## Crystals that contain tellurium, density and minimum direct gap from calculation

Table contents: density and minimum direct gap of 10 crystals that contain tellurium, from PBEsol calculations performed with GPAW 26.7.0.

| crystal | density (g/cm³) | minimum direct gap (eV) |
|---|---|---|
| Ca2TeSe (R3m) | 3.09 | 2.528 |
| NaBiTeO (P4/nmm) | 7.07 | 0.631 |
| KNaTe (Pnma) | 3.18 | 2.010 |
| Na2Zn2TeC (Pmm2) | 4.21 | 0.388 |
| Na2Te (P6_3/mmc) | 3.54 | 0.976 |
| Zn2CdTe3 (P3m1) | 5.82 | 0.846 |
| LiY3TeSeS3 (P-6) | 3.00 | 1.567 |
| CdPb2Te2S (P-3m1) | 7.95 | 0.598 |
| Zn5Te2Se3 (Imm2) | 5.58 | 0.812 |
| MgPbTeSe (P3m1) | 5.33 | 1.343 |

Ca2TeSe has the largest minimum direct gap in the table (2.528 eV), and Na2Zn2TeC has the smallest minimum direct gap (0.388 eV). A larger minimum direct gap is mostly accompanied by a lower density. For Zn2CdTe3 and Na2Zn2TeC the trend does not hold: Zn2CdTe3 has the larger minimum direct gap (0.846 eV, 0.388 eV for Na2Zn2TeC), and its density of 5.82 g/cm³ is higher than the 4.21 g/cm³ of Na2Zn2TeC.

Whether each of these crystals can be made is not addressed by calculations of this kind, and some exist only in computation.